## Table of effective electron mass, density and minimum direct gap for crystals that contain tin

Using VASP, the effective electron mass, density and minimum direct gap of 7 crystals that contain tin were calculated with PBE. The results are tabulated below.

| crystal | structure | electron mass (mₑ) | density (g/cm³) | minimum direct gap (eV) |
|---|---|---|---|---|
| MgCdSn3Se5 | Cm | 0.228 | 5.697 | 0.642 |
| Ca2ZrSnO6 | Pmm2 | 0.412 | 4.536 | 2.884 |
| Sr2SnPbO6 | C2/m | 0.434 | 6.775 | 0.903 |
| CaSc2SnO6 | R3 | 0.585 | 4.466 | 3.538 |
| Sr3Ti2SnO9 | P4/mmm | 0.642 | 5.370 | 2.228 |
| Ba3Ti2SnO9 | Pmm2 | 1.052 | 6.145 | 2.473 |
| ZrSiSnO6 | P2 | 1.062 | 2.984 | 3.476 |

At the top of the range in density stands Sr2SnPbO6 with 6.775 g/cm³. At the bottom stands ZrSiSnO6 with 2.984 g/cm³. Crystals with a larger minimum direct gap mostly have a lower density. Not all crystals follow this pattern. For Sr2SnPbO6, the minimum direct gap is 0.903 eV and thus larger than the 0.642 eV of MgCdSn3Se5, while the density of Sr2SnPbO6 (6.775 g/cm³) is higher than that of MgCdSn3Se5 (5.697 g/cm³).